### Crystals that contain scandium: band gap, volume per atom and density

For this comparison I took 11 crystals that contain scandium and calculated their band gap, volume per atom and density with WC, using GPAW.

| crystal | structure | band gap (eV) | volume per atom (Å³) | density (g/cm³) |
|---|---|---|---|---|
| Sc2GeTe2Se2 | I-4m2 | 0.2 | 25.1 | 5.44 |
| MgSc | CsCl type | 0.0 | 22.6 | 2.55 |
| ScSe | rock salt | 0.0 | 19.7 | 5.23 |
| ScAlAs2 | P4/mmm | 0.0 | 19.4 | 4.75 |
| ScP2 | P6/mmm | 0.0 | 16.3 | 3.64 |
| ScInN2 | R-3m | 1.8 | 11.8 | 6.58 |
| ScGaIn2O6 | R3 | 2.3 | 11.7 | 6.25 |
| ScInO3 | P3m1 | 2.2 | 11.6 | 5.93 |
| Sc5InN6 | P2/m | 0.5 | 11.4 | 5.15 |
| ScAlN2 | R-3m | 0.7 | 9.8 | 4.25 |
| ScC2 | P6/mmm | 0.0 | 8.2 | 4.66 |

The 4 crystals that contain indium have a mean band gap of 1.7 eV, the others one of 0.1 eV. I see a general tendency for the band gap to be larger when the density is higher. It is a tendency, not a law. The rule does not hold for ScSe compared with ScAlN2. Its density is higher (5.23 g/cm³ versus 4.25 g/cm³), but its band gap is smaller (0.0 eV versus 0.7 eV).